## Calculated band gaps for crystals of space group P6_222

The table lists 7 crystals of space group P6_222 with their band gaps, calculated with SCAN in GPAW 26.7.0. A relaxation with r2SCAN preceded these calculations and fixed the structures. The formula alone fixes the mean atomic mass, so this column is not a calculated result.

\begin{tabular}{lrr}
\hline
crystal & mean atomic mass (u) & band gap (eV) \\
\hline
SiO2 & 20.0 & 6.3 \\
TiO2 & 26.6 & 4.0 \\
GeO2 & 34.9 & 3.9 \\
TiGe2 & 64.4 & 0.0 \\
VGe2 & 65.4 & 0.0 \\
NbGe2 & 79.4 & 0.0 \\
WSi2 & 80.0 & 0.3 \\
\hline
\end{tabular}

Comparing any two crystals, the one with the larger band gap usually has the lower mean atomic mass. For WSi2 and TiGe2, the band gap is 0.3 eV and 0.0 eV, and the mean atomic mass is 80.0 u and 64.4 u. Here the crystal with the larger band gap has the higher mean atomic mass, against the tendency. A mean band gap of 4.7 eV holds for the 3 crystals that contain oxygen, against 0.1 eV for the rest.